For 6 sheets that contain bromine, the table gives the minimum direct gap and ionisation energy as calculated with PBE in CP2K 2026.2.

```
crystal  minimum direct gap (eV)  ionisation energy (eV)
TaIBrO                     0.980                    5.00
Ge2BrN                     1.293                    5.07
NbIBrO                     0.922                    5.35
CdPbBr4                    3.263                    6.78
CaHBr                      4.487                    7.31
CdBr2                      3.284                    7.48
```

Of all entries, CaHBr has the largest minimum direct gap and NbIBrO the smallest minimum direct gap, with 4.487 eV and 0.922 eV. Where the ionisation energy is higher, the minimum direct gap is mostly larger as well. NbIBrO runs against this tendency: its ionisation energy is higher than that of TaIBrO (5.35 eV vs. 5.00 eV), but its minimum direct gap is smaller (0.922 eV vs. 0.980 eV).